## Calculated mean nearest-neighbour distance, density and band gap of crystals that contain zinc

Each row of the table is one of 10 crystals that contain zinc. The mean nearest-neighbour distance, density and band gap are given for each. The calculations used LDA and were run in CP2K 2026.2.

| crystal | mean nearest-neighbour distance (Å) | density (g/cm³) | band gap (eV) |
|---|---|---|---|
| Mg3ZnSe2S2 (C2) | 2.3959 | 3.240 | 2.316 |
| ZnCd2S3 (Cmc2_1) | 2.3712 | 4.789 | 1.214 |
| MgZn3Se4 (R3m) | 2.4339 | 4.890 | 1.323 |
| Zn2CdHgS4 (P3m1) | 2.3548 | 5.529 | 0.635 |
| ZnCdSe2 (Pmc2_1) | 2.4686 | 5.682 | 0.703 |
| ZnGeN2 (Pna2_1) | 1.8757 | 6.290 | 2.303 |
| KZn9Co2 (P6/mmm) | 2.4556 | 6.361 | 0.000 |
| Zn2Hg2SeS3 (P3m1) | 2.3844 | 6.582 | 0.000 |
| Zn2GaIn3O8 (Cm) | 1.9896 | 6.590 | 0.786 |
| ZnHg3S4 (Amm2) | 2.4155 | 7.137 | 0.000 |

Which crystal has the highest density? It is ZnHg3S4, at 7.137 g/cm³. The lowest belongs to Mg3ZnSe2S2, at 3.240 g/cm³. A rough rule holds in this set. A higher density tends to come with a smaller band gap. Treat it as a tendency only. Not every pair follows the trend. For ZnGeN2 the density is 6.290 g/cm³ and the band gap is 2.303 eV. For ZnCd2S3 they are 4.789 g/cm³ and 1.214 eV. So ZnGeN2 has the higher density, but its band gap is larger. Compare ZnGeN2 and KZn9Co2. Their density is nearly the same: 6.290 g/cm³ and 6.361 g/cm³. Their band gap is clearly not: 2.303 eV and 0.000 eV.